We report the outward shift of the neighbours and density of states near the Fermi level of 13 ruthenium vacancies. Each value was calculated with PBE, as implemented in Quantum ESPRESSO 7.5.

| crystal | crystal structure | defect | mean outward shift of neighbours (Å) | DOS within 0.4 eV of the Fermi level (states/eV per atom) |
|---|---|---|---|---|
| NbAlRu2 | Heusler | Ru vacancy, cell of 31 atoms | −0.063 | 0.281 |
| ScRuP | P-62m | Ru vacancy, cell of 26 atoms | −0.014 | 0.357 |
| TiRu | CsCl type | Ru vacancy, cell of 31 atoms | −0.061 | 0.386 |
| AlRu | CsCl type | Ru vacancy, cell of 31 atoms | 0.006 | 0.741 |
| ZrRu | CsCl type | Ru vacancy, cell of 31 atoms | −0.048 | 0.421 |
| Ru6WMo | P-6m2 | Ru vacancy (site 1 of 2), cell of 23 atoms | −0.013 | 1.016 |
| Al6NiRh2Ru3 | Immm | Ru vacancy (14-fold site), cell of 23 atoms | −0.017 | 0.318 |
| RhRu | R-3m | Ru vacancy, cell of 31 atoms | −0.018 | 1.195 |
| RuMo | WC type | Ru vacancy, cell of 35 atoms | −0.006 | 0.965 |
| RuO2 | P4_2/mnm | Ru vacancy, cell of 23 atoms | 0.195 | 0.563 |
| AlAgRhRu | F-43m | Ru vacancy, cell of 31 atoms | −0.108 | 1.043 |
| Ru | hcp | Ru vacancy, cell of 35 atoms | −0.002 | 0.885 |
| Al4CuRu | R-3m | Ru vacancy, cell of 23 atoms | 0.011 | 0.403 |

Of the crystals in the table, the Ru vacancy in RhRu has the highest density of states near the Fermi level (1.195 states/eV per atom) and the Ru vacancy in NbAlRu2 the lowest density of states near the Fermi level (0.281 states/eV per atom). Ordering the crystals by density of states near the Fermi level does not produce a recognizable trend in the outward shift of the neighbours.